# Band gaps for a set of crystals of space group I-42d

For this report I calculated the band gaps of 15 crystals of space group I-42d, using SCAN in VASP, and the results are gathered in the table below. Before these calculations, the structures were relaxed using a different method, r2SCAN. The mean atomic mass is fixed by the formula, so it is not one of the calculated results.

| crystal | band gap (eV) | mean atomic mass (u) |
|---|---|---|
| CuAsN2 | 0.00 | 42 |
| TlCuSe2 | 0.00 | 106 |
| CdGeAs2 | 0.00 | 84 |
| InCuSe2 | 0.00 | 84 |
| InAuS2 | 0.00 | 94 |
| CdSnAs2 | 0.00 | 95 |
| GeSnP2 | 0.00 | 63 |
| InAgSe2 | 0.27 | 95 |
| ZnGeAs2 | 0.42 | 72 |
| ZnGeP2 | 1.44 | 50 |
| AgGaS2 | 1.46 | 60 |
| MgGeP2 | 1.72 | 40 |
| AlAgS2 | 2.46 | 50 |
| LiInS2 | 2.67 | 46 |
| GeO2 | 4.42 | 35 |

The data suggest that the band gap tends to decrease as the mean atomic mass increases, even if not every crystal follows this. ZnGeAs2 and CuAsN2 are a case where the tendency fails, since ZnGeAs2 has the higher mean atomic mass (72 u compared with 42 u) but a band gap that is larger (0.42 eV compared with 0.00 eV). The 3 crystals that contain copper have a mean band gap of 0.00 eV, whereas the others have a mean of 1.24 eV.